**Band gap and elastic constant C33 of crystals of three elements**

We ran HISS calculations in the unnamed code for 13 crystals of three elements and report their band gap and elastic constant C33 in the following table.

```json
[
  {"crystal": "BaMgGa3", "structure": "I-4m2", "band gap (eV)": 0.00, "C33 (GPa)": 86.6},
  {"crystal": "Ti3AsO2", "structure": "P-3m1", "band gap (eV)": 0.00, "C33 (GPa)": 310.1},
  {"crystal": "TiAlPt2", "structure": "P4/mmm", "band gap (eV)": 0.00, "C33 (GPa)": 327.1},
  {"crystal": "TiAlAg2", "structure": "P4/mmm", "band gap (eV)": 0.00, "C33 (GPa)": 99.0},
  {"crystal": "BaMgSi3", "structure": "I-4m2", "band gap (eV)": 0.00, "C33 (GPa)": 55.8},
  {"crystal": "BaMgAl3", "structure": "I-4m2", "band gap (eV)": 0.00, "C33 (GPa)": 95.3},
  {"crystal": "Cd2SeO", "structure": "P-4m2", "band gap (eV)": 1.34, "C33 (GPa)": 71.2},
  {"crystal": "ZnCd3Te4", "structure": "P3m1", "band gap (eV)": 1.95, "C33 (GPa)": 83.6},
  {"crystal": "Zn2SeO", "structure": "P-4m2", "band gap (eV)": 2.05, "C33 (GPa)": 108.3},
  {"crystal": "Be4CdTe5", "structure": "I-4m2", "band gap (eV)": 2.73, "C33 (GPa)": 99.5},
  {"crystal": "HfCdN2", "structure": "P3m1", "band gap (eV)": 2.95, "C33 (GPa)": 388.8},
  {"crystal": "LiGaSe2", "structure": "I-42d", "band gap (eV)": 3.70, "C33 (GPa)": 61.1},
  {"crystal": "LaCuO2", "structure": "P6_3/mmc", "band gap (eV)": 4.38, "C33 (GPa)": 218.4}
]
```

We see no clear connection between the band gap and the elastic constant C33 among these crystals.